**Table of band gaps for crystals that contain tantalum**

In the table, 9 crystals that contain tantalum are given with their band gaps, which were obtained from r2SCAN calculations in VASP. The crystal structures had been relaxed with LDA before these calculations. No calculation is needed for the mean atomic mass, which is given by the formula.

```
crystal     structure  band gap (eV)  mean atomic mass (u)
Li2TaNbO6          R3          4.004                  38.4
Li2TaSbO6          R3          3.830                  41.3
TaVSb2O10          Cm          1.446                  45.4
LiTa2O5          Cmcm          0.000                  56.1
TaAg3Sb2O9      P-3m1          1.953                  59.5
LaTaO4          P-4m2          2.360                  64.0
Ta3WC4           C2/m          0.000                  96.8
TaMnAlIr        F-43m          0.230                 113.8
TaCuIr3W          R3m          0.000                 167.5
```

When the crystals are compared by band gap, those with the larger values are mostly found to have a lower mean atomic mass. LaTaO4 and TaVSb2O10 go against this. Although the band gap of LaTaO4 (2.360 eV) is larger than that of TaVSb2O10 (1.446 eV), a higher mean atomic mass is obtained for LaTaO4: 64.0 u against 45.4 u. The mean band gap is 2.265 eV for the 6 crystals that contain oxygen and 0.077 eV for all others. Whether every one of these crystals can actually be made is not shown by such calculations, and some are known only on paper.